Computed distance to the site's neighbours and substitution energy for selected point defects in crystals that contain boron

For this exercise, the distance to the site's neighbours and substitution energy of 10 point defects in crystals that contain boron were calculated with PET-MAD-S 1.6, using UPET 0.3.1, and collected in the table below.

| crystal | crystal structure | defect | mean distance to neighbours (Å) | substitution energy (eV) |
|---|---|---|---|---|
| AlB2 | P6/mmm | Ga-doped, cell of 72 atoms | 1.950 | 3.6 |
| GaB2P3 | P3m1 | Si-doped, cell of 24 atoms | 1.979 | 1.5 |
| B6AsP5 | Cm | S-doped, cell of 24 atoms | 2.011 | 0.6 |
| BAs | zinc blende | Bi-doped, cell of 54 atoms | 2.257 | 2.5 |
| MoB4 | Immm | Cd-doped, cell of 25 atoms | 2.341 | 3.9 |
| GaBAsP | R3m | Sn-doped, −1.2% biaxial strain in the (0001) plane, cell of 28 atoms | 2.446 | 1.5 |
| ZrB2 | P6/mmm | Sc-doped, cell of 54 atoms | 2.538 | 0.3 |
| YRh3B | Pm-3m | Zr-doped, cell of 35 atoms | 2.881 | -0.2 |
| YB6 | Pm-3m | La-doped, cell of 56 atoms | 3.014 | -1.0 |
| LaB6 | Pm-3m | Sr-doped, cell of 56 atoms | 3.069 | 0.2 |

The largest distance to the site's neighbours in the table belonged to Sr-doped LaB6, at 3.069 Å, while Ga-doped AlB2 had the smallest distance to the site's neighbours, at 1.950 Å. Crystals with a higher substitution energy mostly had a smaller distance to the site's neighbours, though the tendency was not strict. For Cd-doped MoB4 compared with Si-doped GaB2P3, the tendency was reversed. The substitution energy was 3.9 eV against 1.5 eV, while the distance to the site's neighbours was 2.341 Å against 1.979 Å, so Cd-doped MoB4 had the higher substitution energy and still the larger distance to the site's neighbours. For the 3 entries that contain phosphorus, the mean distance to the site's neighbours came to 2.145 Å, whereas the other entries gave 2.579 Å. The defects carried no charge. Their energies assumed that atoms were exchanged with the pure elements.